Maximum gap near the Fermi level and distance to the site's neighbours of point defects in crystals that contain selenium

PBE calculations in GPAW 26.7.0 supply the maximum gap near the Fermi level and distance to the site's neighbours for the 17 point defects in crystals that contain selenium of this table.

\begin{tabular}{lrrrr}
\hline
crystal & crystal structure & defect & max. gap near the Fermi level (eV) & mean distance to neighbours (Å) \\
\hline
Na3PSe4 & P-42\_1c & Ge-doped, cell of 32 atoms & 1.175 & 2.3875 \\
Zn3CdSe2S2 & P3m1 & 16.7\% Al & 0.201 & 2.3939 \\
InSe & – & Si-doped, sheet, cell of 36 atoms & 1.244 & 2.4473 \\
GeSe & – & S-doped, sheet, cell of 36 atoms & 1.148 & 2.4824 \\
Ge2SeS & – & 25\% P, sheet & 0.878 & 2.5060 \\
Ge2SnTe2Se & P3m1 & S-doped, cell of 24 atoms & 0.309 & 2.5283 \\
Mo2TeSeS2 & – & 25\% As, sheet & 1.091 & 2.5818 \\
WTeSe & – & 25\% Nb, sheet & 1.222 & 2.6845 \\
As2Se3 & – & Sb-doped, sheet, cell of 30 atoms & 0.687 & 2.7491 \\
MoSeS & – & Bi-doped, sheet, cell of 36 atoms & 0.487 & 2.7696 \\
W3Se2S4 & – & 12.5\% Sb, sheet & 1.567 & 2.7899 \\
Ge4Se3S & – & Sb-doped, sheet, cell of 32 atoms & 0.877 & 2.8157 \\
Hf3Se2S4 & – & Br-doped, sheet, cell of 27 atoms & 1.016 & 2.8425 \\
In2SeS & – & 25\% Sb, sheet & 0.987 & 2.8749 \\
Sn2SeS3 & Ima2 & Te-doped, cell of 24 atoms & 0.448 & 2.8975 \\
Li2Se & antifluorite & I-doped, cell of 48 atoms & 2.722 & 2.9259 \\
RbLuSe2 & R-3m & Ba-doped, cell of 28 atoms & 1.845 & 3.3423 \\
\hline
\end{tabular}

The maximum gap near the Fermi level ranges from 0.201 eV for Zn3CdSe2S2 with 16.7% Al to 2.722 eV for I-doped Li2Se. The maximum gap near the Fermi level and the distance to the site's neighbours vary here without a clear connection.